This table holds minimum optical phonon frequency, shear modulus, bulk modulus and volume per atom of 10 crystals that contain tantalum, all worked out by calculation in MACE 0.3.16 with MACE-MPA-0.

| crystal | min. optical phonon at Γ (cm⁻¹) | shear modulus (GPa) | bulk modulus (GPa) | volume per atom (Å³) |
|---|---|---|---|---|
| TaAlCo6 (P-6m2) | 76 | 65.2 | 196.7 | 11.9 |
| Ta3Cu4 (I4/mmm) | 51 | 47.1 | 161.0 | 14.7 |
| Ta2Mo2Si5Ge3 (Amm2) | 92 | 137.2 | 194.8 | 14.6 |
| TaNbMo (P3m1) | 142 | 55.5 | 232.7 | 17.3 |
| Ta10SiGe5 (Fmm2) | 81 | 114.1 | 247.1 | 16.4 |
| TaAlCoCu (P4mm) | 95 | 79.4 | 180.7 | 13.4 |
| Hf2TiTaSi4 (Pmmm) | -71 | 45.2 | 131.3 | 16.4 |
| TaB2 (I4_1/amd) | 156 | 254.7 | 328.1 | 9.1 |
| Ta2NbSi3Ge3 (C2) | 111 | 129.5 | 211.0 | 15.3 |
| TaSi5SnC5 (Cm) | 36 | 62.6 | 158.4 | 12.7 |

TaB2 has the highest minimum optical phonon frequency in the table, at 156 cm⁻¹, and Hf2TiTaSi4 the lowest, at -71 cm⁻¹. The tendency is for the minimum optical phonon frequency to be higher in crystals whose bulk modulus is higher. TaAlCo6 goes against this. Its bulk modulus is higher than that of TaAlCoCu (196.7 GPa against 180.7 GPa), yet its minimum optical phonon frequency is lower (76 cm⁻¹ against 95 cm⁻¹). Ta10SiGe5 is another exception. It has the higher bulk modulus (247.1 GPa against 211.0 GPa for Ta2NbSi3Ge3), yet its minimum optical phonon frequency is lower, at 81 cm⁻¹ against 111 cm⁻¹.

Frequencies below zero in the table are imaginary. They show that this form of the structure is not stable.